Films with (10-10) faces: mean nearest-neighbour distance and surface energy

The table lists 16 films with (10-10) faces with their mean nearest-neighbour distance and surface energy. All values were calculated with PET-OMat-S in UPET 0.3.1.

| crystal | crystal structure | film | mean nearest-neighbour distance (Å) | surface energy (J/m²) |
|---|---|---|---|---|
| Be2Fe(10-10) | P6_3/mmc | 10.8 Å | 2.160 | 2.9 |
| MnNi(10-10) | R-3m | 6.3 Å | 2.432 | 2.3 |
| Al2CuIr(10-10) | P6_3mc | 3.6 Å | 2.446 | 2.0 |
| ScMn2(10-10) | P6_3/mmc | 8.4 Å | 2.478 | 1.8 |
| CuPt(10-10) | R-3m | 6.3 Å | 2.581 | 1.8 |
| AuPt(10-10) | R-3m | 4.9 Å | 2.679 | 1.2 |
| Sr(10-10) | hcp | 10.9 Å | 4.187 | 0.3 |
| ScHfSi(10-10) | P6_3/mmc | 12.1 Å | 2.779 | 1.5 |
| Ta2V3Si(10-10) | P6_3/mmc | 4.2 Å | 2.512 | 2.7 |
| TiCrSb2(10-10) | P-3m1 | 10.5 Å | 2.729 | 0.9 |
| Sr4Se3S(10-10) | R-3m | 5.0 Å | 2.934 | 0.7 |
| CdSn2Te3(10-10) | P-3m1 | 7.8 Å | 2.933 | 0.2 |
| LiTiS2(10-10) | P-3m1 | 14.7 Å | 2.442 | 0.5 |
| TaN(10-10) | NiAs type | 7.5 Å | 2.160 | 1.7 |
| NiTe(10-10) | NiAs type | 10.3 Å | 2.597 | 0.4 |
| NiCu(10-10) | R-3m | 4.3 Å | 2.394 | 2.0 |

Crystals with a larger mean nearest-neighbour distance tend to have a lower surface energy. The rule is not strict. Ta2V3Si(10-10) is an exception. Its mean nearest-neighbour distance is larger than that of TaN(10-10) (2.512 Å against 2.160 Å). Yet its surface energy is higher: 2.7 J/m² against 1.7 J/m². Compare MnNi(10-10) and LiTiS2(10-10). The mean nearest-neighbour distance is nearly equal, 2.432 Å against 2.442 Å, but the surface energy is not: 2.3 J/m² for MnNi(10-10), 0.5 J/m² for LiTiS2(10-10).